## Calculated mean nearest-neighbour distance, surface energy, band gap and ionisation energy of films with (110) faces

For 8 films with (110) faces, the mean nearest-neighbour distance, surface energy, band gap and ionisation energy were calculated with LDA using VASP, and the results are given below.

```
crystal	crystal structure	film	mean nearest-neighbour distance (Å)	surface energy (J/m²)	band gap (eV)	ionisation energy (eV)
Sc2Si2O7(110)	C2/m	15.1 Å	1.7022	1.2	4.1	7.51
TiO2(110)	I4_1/amd	6.6 Å	1.8334	1.6	2.2	6.79
GaN(110)	zinc blende	11.0 Å	1.8956	2.2	1.7	6.04
CdTe(110)	zinc blende	9.1 Å	2.7411	0.3	1.4	5.42
AgInTe2(110)	I-42d	9.0 Å	2.6948	0.4	1.0	5.27
AlAs(110)	zinc blende	12.2 Å	2.4280	0.9	0.9	5.53
GaSb(110)	zinc blende	4.3 Å	2.5823	0.6	0.9	4.98
IrSbS(110)	Pmn2_1	12.1 Å	2.3967	1.2	0.3	5.14
```

Crystals with a larger band gap mostly have a higher ionisation energy as well, though not without exception. Against this tendency, AgInTe2(110) combines a larger band gap than AlAs(110) (1.0 eV against 0.9 eV) with an ionisation energy that is lower (5.27 eV against 5.53 eV). The highest ionisation energy in the table belongs to Sc2Si2O7(110) (7.51 eV), the lowest to GaSb(110) (4.98 eV).